## Surface energy and mean nearest-neighbour distance of films with (11-20) faces

Below are 20 films with (11-20) faces. For each, the table gives surface energy and mean nearest-neighbour distance as calculated with PET-OMat-S+D3(BJ) in UPET.

```
crystal              crystal structure    film  surface energy (J/m²)  mean nearest-neighbour distance (Å)
CuAuI2(11-20)                     P3m1   6.7 Å                  0.161                                2.583
BeCdSeS(11-20)                     R3m   7.7 Å                  0.503                                2.194
Al2GaN3(11-20)                    P3m1   9.4 Å                  2.527                                1.860
Zn4SeS3(11-20)                    P3m1   7.7 Å                  0.567                                2.302
ZnTe(11-20)                   wurtzite  12.8 Å                  0.416                                2.610
Al3SbAs2(11-20)                   P3m1   8.3 Å                  0.810                                2.481
HgCdTe2(11-20)                     R3m   9.2 Å                  0.303                                2.787
CaBe2As2(11-20)                  P-3m1   9.5 Å                  1.004                                2.367
ScGaInN3(11-20)                   P3m1   4.8 Å                  2.355                                2.086
Gd2O3(11-20)                     P-3m1   5.6 Å                  1.656                                2.221
Ga2In3Sb2As3(11-20)                R3m   6.5 Å                  0.617                                2.603
AlGa2In2P5(11-20)                  R3m   8.0 Å                  0.880                                2.398
RbKCl2(11-20)                     R-3m   4.5 Å                  0.301                                3.038
Na2PdC2(11-20)                   P-3m1   4.5 Å                  0.595                                1.891
ZnHg2SeS2(11-20)                  P3m1   6.2 Å                  0.379                                2.439
CdZnS2(11-20)                     P3m1   9.8 Å                  0.495                                2.380
ZnS(11-20)                    wurtzite   5.8 Å                  0.654                                2.283
GaAlP2(11-20)                      R3m   7.8 Å                  1.090                                2.337
InAgAsI(11-20)                     R3m   6.5 Å                  0.429                                2.639
Al2AsP(11-20)                      R3m   5.9 Å                  1.074                                2.365
```

- For surface energy, the top value is 2.527 J/m², for Al2GaN3(11-20). The bottom value is 0.161 J/m², for CuAuI2(11-20).
- A larger mean nearest-neighbour distance mostly goes with a lower surface energy in this table.
- CaBe2As2(11-20) goes against this: its mean nearest-neighbour distance is larger than that of BeCdSeS(11-20) (2.367 Å against 2.194 Å), yet its surface energy is higher (1.004 J/m² against 0.503 J/m²).
- A further case runs against the trend. GaAlP2(11-20) has a larger mean nearest-neighbour distance than Na2PdC2(11-20) (2.337 Å and 1.891 Å). Even so, the surface energy of GaAlP2(11-20) is higher than that of Na2PdC2(11-20) (1.090 J/m² and 0.595 J/m²).
- Mean surface energy: 1.494 J/m² for the 5 crystals that contain gallium, 0.623 J/m² for the rest.
- The mean nearest-neighbour distance is almost equal for Al2GaN3(11-20) (1.860 Å) and Na2PdC2(11-20) (1.891 Å). The surface energy is not: 2.527 J/m² against 0.595 J/m².